## Films with (001) faces: net spin moment per atom and mean nearest-neighbour distance

The table lists 11 films with (001) faces with their net spin moment per atom and mean nearest-neighbour distance. Every value comes from my PBE calculations in VASP 6.6.1.

```json
[
  {"crystal": "Fe(001)", "crystal structure": "bcc", "film": "21.2 Å", "net moment per atom (μB)": 2.35, "mean nearest-neighbour distance (Å)": 2.4480},
  {"crystal": "MnFe2CoNi2(001)", "crystal structure": "P2/m", "film": "12.2 Å", "net moment per atom (μB)": 2.01, "mean nearest-neighbour distance (Å)": 2.4297},
  {"crystal": "Fe2Ni(001)", "crystal structure": "I4/mmm", "film": "16.6 Å", "net moment per atom (μB)": 1.96, "mean nearest-neighbour distance (Å)": 2.4874},
  {"crystal": "Fe2Ni3(001)", "crystal structure": "Immm", "film": "6.3 Å", "net moment per atom (μB)": 1.56, "mean nearest-neighbour distance (Å)": 2.4434},
  {"crystal": "Fe2NiPt3(001)", "crystal structure": "P2/m", "film": "6.6 Å", "net moment per atom (μB)": 1.36, "mean nearest-neighbour distance (Å)": 2.6298},
  {"crystal": "ErSb(001)", "crystal structure": "rock salt", "film": "6.2 Å", "net moment per atom (μB)": 1.35, "mean nearest-neighbour distance (Å)": 3.1354},
  {"crystal": "VMnO4(001)", "crystal structure": "P2_1/c", "film": "4.9 Å", "net moment per atom (μB)": 0.67, "mean nearest-neighbour distance (Å)": 1.7722},
  {"crystal": "Ni(001)", "crystal structure": "fcc", "film": "14.1 Å", "net moment per atom (μB)": 0.64, "mean nearest-neighbour distance (Å)": 2.4642},
  {"crystal": "CrMoSiGe(001)", "crystal structure": "P2_1", "film": "14.5 Å", "net moment per atom (μB)": 0.32, "mean nearest-neighbour distance (Å)": 2.4420},
  {"crystal": "Sr2CrO4(001)", "crystal structure": "I4/mmm", "film": "19.1 Å", "net moment per atom (μB)": 0.29, "mean nearest-neighbour distance (Å)": 2.1148},
  {"crystal": "Al2CoNi(001)", "crystal structure": "Cmcm", "film": "4.1 Å", "net moment per atom (μB)": 0.00, "mean nearest-neighbour distance (Å)": 2.4695}
]
```

The spread in mean nearest-neighbour distance is set by ErSb(001), at 3.1354 Å, and VMnO4(001), at 1.7722 Å. I looked for a trend between net spin moment per atom and mean nearest-neighbour distance, but the values look scattered.